Effective hole mass and minimum direct gap of crystals that contain magnesium

The effective hole mass and minimum direct gap given below for 6 crystals that contain magnesium come from calculations with vdW-DF-C09 in SIESTA. All structures were relaxed with r2SCAN before these calculations.

\begin{tabular}{lrrr}
\hline
crystal & structure & hole mass (mₑ) & minimum direct gap (eV) \\
\hline
MgHg3S4 & Pm & 0.18 & 0.4 \\
MgZn7O8 & Cm & 0.60 & 1.2 \\
MgZnCdO3 & Cmc2\_1 & 0.70 & 1.0 \\
MgZnSe2 & P3m1 & 0.41 & 1.8 \\
MgCd3S4 & Pm & 0.44 & 1.6 \\
MgZn3S4 & Pm & 0.47 & 2.5 \\
\hline
\end{tabular}

Within this table, the minimum direct gap and the effective hole mass show no clear relation to each other. The minimum direct gap drops steadily along MgZn3S4 2.5 eV, MgCd3S4 1.6 eV, MgHg3S4 0.4 eV, as one element is replaced by the next heavier member of its group. MgZn3S4 stands out with the largest minimum direct gap, 2.5 eV, whereas the smallest value, 0.4 eV, is found for MgHg3S4.